For 6 crystals with the fluorite structure, the band gap, longitudinal speed of sound, lattice parameter a and density of states near the Fermi level listed here come from calculations with LDA, carried out in Quantum ESPRESSO.

| crystal | band gap (eV) | longitudinal speed of sound (km/s) | a (Å) | DOS within 0.2 eV of the Fermi level (states/eV per atom) |
|---|---|---|---|---|
| VH2 | 0.00 | 8.19 | 4.134 | 0.44 |
| NbH2 | 0.00 | 6.70 | 4.494 | 0.31 |
| CoSi2 | 0.00 | 7.67 | 5.274 | 0.33 |
| NiSi2 | 0.00 | 6.92 | 5.347 | 0.29 |
| LaH2 | 0.00 | 4.57 | 5.559 | 0.31 |
| NiGe2 | 0.00 | 4.88 | 5.615 | 0.36 |

The longitudinal speed of sound spans a range from 4.57 km/s for LaH2 up to 8.19 km/s for VH2. Broadly speaking, a higher longitudinal speed of sound goes hand in hand with a smaller lattice parameter a in this table. The comparison between CoSi2 and NbH2 breaks the pattern. The longitudinal speed of sound is 7.67 km/s for CoSi2 and 6.70 km/s for NbH2, but the lattice parameter a of CoSi2, 5.274 Å, is larger than the 4.494 Å found for NbH2.